For each of 11 single layers, the table gives the ionisation energy and band gap as calculated with PW91 in GPAW 26.7.0.

```
crystal,ionisation energy (eV),band gap (eV)
AlP,5.384,2.3
PtTe2,4.818,0.7
Ga2TeS,5.647,1.5
ZrSe2,5.682,0.5
GeTe,4.313,0.9
ZrHf2Se6,5.651,0.6
PbO2,8.172,1.3
W3MoSe8,5.226,1.5
GeI2,6.032,2.1
GaN,5.378,1.9
PtO2,7.024,1.7
```

The ionisation energy is highest for PbO2 (8.172 eV) and lowest for GeTe (4.313 eV). I see no clear connection between the ionisation energy and the band gap of these crystals. The 3 crystals that contain tellurium have a mean ionisation energy of 4.926 eV, the others a mean of 6.069 eV. Although Ga2TeS and ZrSe2 match closely in ionisation energy (5.647 eV against 5.682 eV), their band gap is clearly different (1.5 eV against 0.5 eV).